# Crystals of space group P-43m: band gap, Debye temperature and lattice parameter a

Below are calculated band gap, Debye temperature and lattice parameter a for 11 crystals of space group P-43m. The values come from AM05 calculations run in VASP. The column for mean atomic mass is derived from the formula alone. Band gaps from AM05 typically fall below experimental values.

<table>
<tr><th>crystal</th><th>band gap (eV)</th><th>elastic Debye temperature (K)</th><th>mean atomic mass (u)</th><th>a (Å)</th></tr>
<tr><td>CdHg3Te4</td><td>0.0</td><td>144.3</td><td>153.07</td><td>6.540</td></tr>
<tr><td>In4Sb3P</td><td>0.0</td><td>214.1</td><td>106.94</td><td>6.377</td></tr>
<tr><td>Zn3CdTe4</td><td>1.0</td><td>204.0</td><td>102.37</td><td>6.197</td></tr>
<tr><td>SiGe7</td><td>0.2</td><td>368.8</td><td>67.06</td><td>5.668</td></tr>
<tr><td>Si3Ge5</td><td>0.3</td><td>422.0</td><td>55.93</td><td>5.596</td></tr>
<tr><td>Si7Ge</td><td>0.3</td><td>567.6</td><td>33.65</td><td>5.467</td></tr>
<tr><td>Be4Te3O</td><td>0.0</td><td>383.1</td><td>54.36</td><td>5.182</td></tr>
<tr><td>B4Sb3As</td><td>0.8</td><td>506.6</td><td>60.43</td><td>5.121</td></tr>
<tr><td>B4SbAs3</td><td>0.9</td><td>607.0</td><td>48.72</td><td>4.894</td></tr>
<tr><td>Be4Se3O</td><td>1.5</td><td>534.7</td><td>36.12</td><td>4.818</td></tr>
<tr><td>Be4SO3</td><td>2.5</td><td>1020.1</td><td>14.51</td><td>4.097</td></tr>
</table>

Mean atomic mass and Debye temperature mostly move in opposite directions in this set. B4Sb3As has a higher mean atomic mass than Be4Te3O, 60.43 u against 54.36 u, but a higher Debye temperature, 506.6 K against 383.1 K. This runs against the trend. Be4SO3 marks the upper end of the Debye temperature range with 1020.1 K, and CdHg3Te4 the lower end with 144.3 K. Averaged over the 3 crystals that contain tellurium, the Debye temperature is 243.8 K, against 530.1 K for the rest.